# Table of lattice parameter a and density of states near the Fermi level for crystals of space group Pmn2_1 that contain silicon

Below are lattice parameter a and density of states near the Fermi level of 16 crystals of space group Pmn2_1 that contain silicon. All values were calculated with PBE using CP2K 2026.2.

| crystal | a (Å) | DOS within 0.2 eV of the Fermi level (states/eV per atom) |
|---|---|---|
| PtIrSiGe | 3.6436 | 0.148 |
| NiIrSiGe | 3.5462 | 0.190 |
| Pt2SiGe | 3.6787 | 0.246 |
| PtIrSi2 | 3.5747 | 0.135 |
| CoPtSiGe | 3.5358 | 0.236 |
| Co2SiGe | 3.0076 | 0.438 |
| PdIrSi2 | 3.5316 | 0.185 |
| HfTaSiGe | 3.6743 | 0.515 |
| ZrPtSi2 | 4.1028 | 0.272 |
| HfNiSi2 | 3.8626 | 0.279 |
| IrRuSiGe | 3.0564 | 0.338 |
| TiIrSi2 | 3.9465 | 0.530 |
| ZrTaSiGe | 3.7142 | 0.441 |
| CoIrSiGe | 3.2768 | 0.684 |
| Si3C | 3.4014 | 0.060 |
| CoPdSiGe | 3.3773 | 0.376 |

Knowing the lattice parameter a of an entry says little about its density of states near the Fermi level in this table.

The calculations leave open whether all of these crystals can be made. A few exist only on paper.